**Formation energy, density and mean nearest-neighbour distance of crystals of three elements from calculation**

The following table gives formation energy, density and mean nearest-neighbour distance for 12 crystals of three elements. The values were obtained with LDA, as implemented in GPAW.

```
crystal,formation energy (eV/atom),density (g/cm³),mean nearest-neighbour distance (Å)
YCu2Ge2 (I4/mmm),-0.5814,7.6,2.513
Li2CuBi (Heusler),-0.2204,7.5,2.736
InCuTe2 (P-4m2),-0.2277,6.3,2.587
NbCu3Se4 (P-43m),-0.4849,5.9,2.405
ScAgI4 (P2/m),-1.2252,5.7,2.853
TiAlCu (I4mm),-0.3125,5.6,2.557
TiCoSi (half-Heusler),-0.6803,5.5,2.368
MoSiC2 (P6_3mc),0.2875,5.5,1.912
GaAlN2 (I-42d),-1.1923,4.8,1.899
HfSi7C8 (P3m1),-0.1680,4.5,1.897
Mg3HgS4 (P-4m2),-1.2056,3.7,2.432
Al3As2P (I-4m2),-0.5099,3.4,2.402
```

- For these crystals, the formation energy and the mean nearest-neighbour distance appear unrelated.
- For GaAlN2 and Mg3HgS4, the formation energy is −1.1923 eV/atom and −1.2056 eV/atom, nearly the same, whereas the mean nearest-neighbour distance is 1.899 Å and 2.432 Å.
- Crystals that contain silicon, 3 in this table, reach a mean formation energy of −0.1869 eV/atom. The remaining crystals have a mean of −0.6622 eV/atom.

Volumes from LDA tend to be slightly smaller than measured ones, which makes the densities slightly too high.